## Crystals of space group Cmcm compared by minimum direct gaps

I run HSE06@PBE calculations in GPAW 26.7.0 for 7 crystals of space group Cmcm, and the table shows the resulting minimum direct gaps. The structures come from an earlier relaxation with PBEsol, not with the method used here. The column with the mean atomic mass needs no calculation beyond the formula.

```
crystal,mean atomic mass (u),minimum direct gap (eV)
TlAg2I3,133.5,2.942
Cs2PbO3,86.8,2.972
RbAg2I3,113.7,3.176
CsAg2I3,121.6,3.325
SrBiIO2,91.1,4.244
SrZrO3,45.4,5.482
NaIO2F2,36.6,5.896
```

The minimum direct gap ranges from 2.942 eV for TlAg2I3 up to 5.896 eV for NaIO2F2. I see a tendency for the minimum direct gap to be smaller in crystals whose mean atomic mass is higher. Against this tendency, CsAg2I3 has a higher mean atomic mass than Cs2PbO3 (121.6 u against 86.8 u) and yet a larger minimum direct gap (3.325 eV against 2.972 eV). Averaged over the crystals that contain oxygen, 4 in all, the minimum direct gap is 4.649 eV. For the rest it is 3.148 eV.